Crystals that contain sulfur compared by band gaps

For 6 crystals that contain sulfur, we calculated band gaps with r2SCAN+SOC, using the unnamed plane-wave code. The results are given in the following table. Structural relaxation had been done separately, with HSE06, prior to the calculations reported here. Only the mean atomic mass is not a calculated quantity here. It is fixed by the formula.

| crystal | band gap (eV) | mean atomic mass (u) |
|---|---|---|
| ScInS2 (P6_3/mmc) | 0.7 | 56 |
| Li2SeC2SN2 (P1) | 4.6 | 22 |
| YS2 (C2/m) | 2.2 | 51 |
| Sc2TeS2 (Immm) | 1.1 | 56 |
| SrCu2SiS4 (I-42m) | 1.7 | 46 |
| ZnCd2Hg2S5 (Cm) | 0.8 | 85 |

There is a general tendency for the band gap to be smaller in crystals whose mean atomic mass is higher. Against this trend, YS2 has a higher mean atomic mass than SrCu2SiS4 (51 u versus 46 u), and still the band gap of YS2 is larger: 2.2 eV against 1.7 eV. The band gap ranges from 0.7 eV for ScInS2 to 4.6 eV for Li2SeC2SN2.